# Calculated substitution energy and maximum atomic spin moment for point defects in crystals that contain germanium

For 6 point defects in crystals that contain germanium, the substitution energy and maximum atomic spin moment given below were obtained from PBE calculations performed in GPAW.

```
crystal     crystal structure                      defect  substitution energy (eV)  max. spin moment of an atom (μB)
Si3Ge3N8                   R3   C-doped, cell of 28 atoms                      2.42                             0.235
Ge3N4                    P31c   C-doped, cell of 28 atoms                      2.17                             0.248
SiGeO4                 C222_1   F-doped, cell of 24 atoms                      0.83                             0.233
WMoSi2Ge2                P4mm  Mn-doped, cell of 24 atoms                      0.37                             0.973
NiPd2RuGe2              P-4m2  Fe-doped, cell of 24 atoms                     -0.18                             2.188
VGe3                    Pm-3n  Al-doped, cell of 32 atoms                     -0.57                             1.491
```

C-doped Si3Ge3N8 has the highest substitution energy in the table (2.42 eV), and Al-doped VGe3 the lowest substitution energy (-0.57 eV). In most cases, the maximum atomic spin moment is smaller where the substitution energy is higher. C-doped Si3Ge3N8 and F-doped SiGeO4 depart from this tendency. C-doped Si3Ge3N8 has the higher substitution energy (2.42 eV against 0.83 eV), yet its maximum atomic spin moment (0.235 μB) is larger than that of F-doped SiGeO4 (0.233 μB).

The defects are neutral, and their energies refer to atoms exchanged with the pure elements.